### Calculated mean nearest-neighbour distance and maximum atomic spin moment of films with (111) faces

The mean nearest-neighbour distance and maximum atomic spin moment given here for 9 films with (111) faces are calculated values, obtained with PBEsol in GPAW 26.7.0.

| crystal | crystal structure | film | mean nearest-neighbour distance (Å) | max. spin moment of an atom (μB) |
|---|---|---|---|---|
| ZrTi(111) | – | 10 Å, Ti at the surface | 2.8806 | 0.560 |
| Fe3Os3Ge2(111) | – | 8 Å, Os at the surface | 2.5095 | 2.082 |
| Fe3Pt3Ge2(111) | – | 8 Å, Pt at the surface | 2.4996 | 2.253 |
| Fe3Ni(111) | Cu3Au type | 6.0 Å | 2.4664 | 2.654 |
| Ni(111) | – | 10 Å, Ni at the surface | 2.4347 | 0.708 |
| Co(111) | fcc | 14.0 Å | 2.4297 | 1.759 |
| CoAg(111) | – | 8 Å, Ag at the surface | 2.4146 | 1.681 |
| Co3Mo(111) | Cu3Au type | 8.2 Å | 2.4136 | 0.544 |
| Fe2Co3Si4(111) | – | 9 Å, Fe at the surface | 2.2766 | 2.638 |

Within this set, the mean nearest-neighbour distance gives no clear indication of the maximum atomic spin moment. Crystals that contain iron, 4 in number, average 2.407 μB in maximum atomic spin moment, while the remaining crystals average 1.050 μB. CoAg(111) and Co3Mo(111) are nearly alike in mean nearest-neighbour distance (2.4146 Å and 2.4136 Å) yet differ clearly in maximum atomic spin moment (1.681 μB and 0.544 μB).